**Crystals of four elements compared by mean nearest-neighbour distance, formation energy and minimum direct gap**

This table holds mean nearest-neighbour distance, formation energy and minimum direct gap for 13 crystals of four elements. The values come from PBEsol calculations in VASP. That a crystal appears here does not mean it can be made. Some exist only on paper, and these calculations do not decide the question.

```
crystal              mean nearest-neighbour distance (Å)  formation energy (eV/atom)  minimum direct gap (eV)
V2AgHO6 (R3)                                      1.6936                     −1.6861                     1.05
Rb2ScAgCl6 (P4/mmm)                               2.6958                     −1.7807                     2.15
Zr3SnPb2O9 (P4/mmm)                               2.2392                     −2.4876                     2.07
YScAl2O6 (Fm-3m)                                  1.9737                     −3.1620                     1.74
LiLaSO (P4/nmm)                                   2.3892                     −2.5418                     3.07
ZrHfTiO6 (Imm2)                                   2.1127                     −3.3251                     1.75
Zn2Hg2SeS3 (R3m)                                  2.4265                     −0.4315                     0.16
Ba2Ga2HgO6 (R-3m)                                 1.9982                     −1.7744                     0.63
BaCaTi2O6 (I-42m)                                 2.0944                     −3.2058                     1.95
Cs2Pb2Br3Cl3 (Pmm2)                               3.0261                     −1.4704                     1.69
Cs4GaPCl12 (R-3m)                                 2.5168                     −1.4364                     0.72
HfCu2WO6 (R-3)                                    1.9601                     −2.0091                     0.58
Al5Sb2As2P (R3m)                                  2.4790                     −0.2780                     0.54
```

Minimum direct gap and formation energy mostly move in opposite directions here. Rb2ScAgCl6 runs against this: its minimum direct gap is larger than that of YScAl2O6 (2.15 eV against 1.74 eV), but its formation energy is higher (−1.7807 eV/atom against −3.1620 eV/atom). The minimum direct gap ranges from 0.16 eV for Zn2Hg2SeS3 to 3.07 eV for LiLaSO.